Below you will find mean nearest-neighbour distance, effective electron mass and minimum direct gap of 7 crystals that contain zinc. The numbers come from PBEsol calculations run in GPAW.

| crystal | structure | mean nearest-neighbour distance (Å) | electron mass (mₑ) | minimum direct gap (eV) |
|---|---|---|---|---|
| MgZnHF3 | Cmcm | 1.855 | 0.917 | 5.17 |
| ZnPtF6 | R-3 | 1.952 | 2.706 | 2.13 |
| MgZn7Se2S6 | P3m1 | 2.340 | 0.156 | 1.53 |
| NbZn2BiN4 | Pm | 1.996 | 0.616 | 1.08 |
| K4ZnAsP | R3m | 2.840 | 0.253 | 0.96 |
| Zn4TeS3 | Cm | 2.361 | 0.153 | 0.86 |
| Zn4TeSe3 | P3m1 | 2.461 | 0.089 | 0.51 |

- The largest effective electron mass in the table belongs to ZnPtF6, at 2.706 mₑ, and the smallest to Zn4TeSe3, at 0.089 mₑ.
- Sorting by minimum direct gap mostly sorts by effective electron mass as well: crystals with a larger minimum direct gap generally show a larger effective electron mass.
- The trend breaks for MgZnHF3 and ZnPtF6. With 5.17 eV against 2.13 eV, the minimum direct gap of MgZnHF3 is larger, while its effective electron mass of 0.917 mₑ is smaller than the 2.706 mₑ of ZnPtF6.